Listed below are 9 point defects in crystals that contain oxygen together with their maximum atomic spin moment and gap between filled and empty levels. These quantities were computed at the r2SCAN+rVV10 level, and the unnamed code was used for all calculations.

| crystal | crystal structure | defect | max. spin moment of an atom (μB) | gap between filled and empty levels (eV) |
|---|---|---|---|---|
| GeO2 | P3_121 | Zn-doped, cell of 27 atoms | 0.479 | 0.48 |
| MgNiO3 | R-3 | H interstitial, cell of 41 atoms | 0.847 | 1.02 |
| Ga2O3 | C2/m | 12.5% Ni | 0.881 | 0.51 |
| LiO | P6_3/mmc | close pair of Co dopants, cell of 72 atoms | 1.760 | 0.47 |
| YAlO3 | Pnma | Ge-doped, cell of 40 atoms | 0.308 | 0.67 |
| TiZnO3 | R3c | P-doped, cell of 40 atoms | 0.379 | 1.04 |
| HfO2 | P4_2/nmc | 12.5% W | 1.095 | 1.71 |
| Ti3Pb2O8 | C2/m | Sb-doped, cell of 26 atoms | 0.314 | 0.22 |
| TiNiO3 | R-3 | Nb-doped, cell of 40 atoms | 1.635 | 0.00 |

The largest gap between filled and empty levels in the table is found for HfO2 with 12.5% W (1.71 eV), and the smallest for Nb-doped TiNiO3 (0.00 eV). Within this set, the maximum atomic spin moment and the gap between filled and empty levels appear to be unrelated.